This table holds formation energy and lattice parameter a for 9 crystals of the CdI2 type, all calculated in MACE at the MACE-MPA-0 level.

```
crystal  formation energy (eV/atom)  a (Å)
Ti2N                        −1.3390  2.993
Hf2N                        −1.2940  3.228
Cu2Pt                       −0.1016  2.707
Ag2O                        −0.0672  3.122
WMo2                        −0.0021  4.471
NbRe2                        0.1430  2.814
NbCo2                        0.2751  2.716
NbW2                         0.3971  3.054
AgW2                         0.5481  4.625
```

Lattice parameter a ranges from 2.707 Å for Cu2Pt to 4.625 Å for AgW2. The table gives no clear connection between lattice parameter a and formation energy. The 3 crystals that contain tungsten have a mean lattice parameter a of 4.050 Å. The others average 2.930 Å.